## Table: density of states near the Fermi level and work function, films with (11-20) faces

Table of density of states near the Fermi level and work function, calculated with r2SCAN in VASP 6.6.1, covering 8 films with (11-20) faces. Geometries: taken from a prior relaxation with PBE.

| crystal | crystal structure | film | DOS within 0.2 eV of the Fermi level (states/eV per atom) | work function (eV) |
|---|---|---|---|---|
| PdPt(11-20) | R-3m | 7.0 Å | 1.7 | 4.9 |
| NaSn2As2(11-20) | R-3m | 6.1 Å | 0.8 | 4.5 |
| MgB2(11-20) | P6/mmm | 7.7 Å | 0.3 | 4.5 |
| Re(11-20) | hcp | 9.7 Å | 0.7 | 4.4 |
| ScGaAu(11-20) | P6_3mc | 4.4 Å | 0.8 | 4.2 |
| CaAlSi(11-20) | – | 10 Å, Ca at the surface | 0.4 | 4.2 |
| ZrHfN2(11-20) | P-6m2 | 9.5 Å | 0.5 | 3.9 |
| Zr(11-20) | hcp | 8.1 Å | 0.8 | 3.1 |

Plotted against the work function, the density of states near the Fermi level would show no clear pattern for these entries. Of all entries, PdPt(11-20) shows the highest density of states near the Fermi level (1.7 states/eV per atom) and MgB2(11-20) the lowest (0.3 states/eV per atom).